## Fermi velocity and density of states near the Fermi level of crystals of two elements

The table below lists the Fermi velocity and density of states near the Fermi level of 13 crystals of two elements, calculated with SCAN in VASP. All structures had been relaxed with PBEsol before these calculations were made. The mean atomic mass is not a result of the calculations. It follows directly from the chemical formula.

```
crystal	structure	mean Fermi velocity (×10⁵ m/s)	DOS within 0.2 eV of the Fermi level (states/eV per atom)	mean atomic mass (u)
Al2Cu	antifluorite	11.862	0.269	39.17
YO	zinc blende	4.003	0.738	52.45
FeCu	WC type	4.618	0.610	59.70
SnC	rock salt	6.659	0.391	65.36
CuMo	P4/nmm	4.409	0.514	79.75
NiMo2	fluorite	3.556	1.247	83.53
CoRu3	Imm2	4.338	0.894	90.54
SmS	rock salt	1.668	0.976	91.21
MnTe	rock salt	7.053	0.415	91.27
InAs	rock salt	8.453	0.534	94.87
LiAu	CsCl type	9.205	0.222	101.95
AgW	R-3m	6.276	0.626	145.86
Hf2Au	I4/mmm	5.305	0.332	184.65
```

In general, the higher the density of states near the Fermi level, the lower the Fermi velocity, although the trend is not strict. The trend does not hold for every pair. InAs has the higher density of states near the Fermi level (0.534 states/eV per atom against 0.332 states/eV per atom), yet its Fermi velocity is higher than that of Hf2Au (8.453 ×10⁵ m/s against 5.305 ×10⁵ m/s). The highest density of states near the Fermi level in the table belongs to NiMo2, with 1.247 states/eV per atom. The lowest belongs to LiAu, with 0.222 states/eV per atom.